The 11 crystals that contain germanium in the table below were calculated with PBE in VASP 6.6.1, and for each we give the maximum atomic spin moment and density of states near the Fermi level.

| crystal | structure | max. spin moment of an atom (μB) | DOS within 0.2 eV of the Fermi level (states/eV per atom) |
|---|---|---|---|
| NdNi2Ge2 | I4/mmm | 3.1 | 2.0 |
| FeGe | zinc blende | 2.1 | 1.8 |
| Ru6GePb | P-6m2 | 0.5 | 1.4 |
| TiGe3 | Pm-3n | 0.2 | 1.1 |
| Co6Si2Ge | P-62m | 1.2 | 0.9 |
| GdCo2GeSn | I4mm | 6.8 | 0.7 |
| Mn3GaFe3Ge | P4mm | 2.1 | 0.7 |
| CoGe2 | CdI2 type | 0.4 | 0.7 |
| ZnFe6Ge | P2/m | 2.5 | 0.7 |
| MnGeS3 | R3c | 2.5 | 0.6 |
| Mg2CoGeO4 | R3m | 2.5 | 0.4 |

Looking at the density of states near the Fermi level, the largest value belongs to NdNi2Ge2 (2.0 states/eV per atom) and the smallest to Mg2CoGeO4 (0.4 states/eV per atom). Knowing the maximum atomic spin moment of a crystal in this set says little about its density of states near the Fermi level.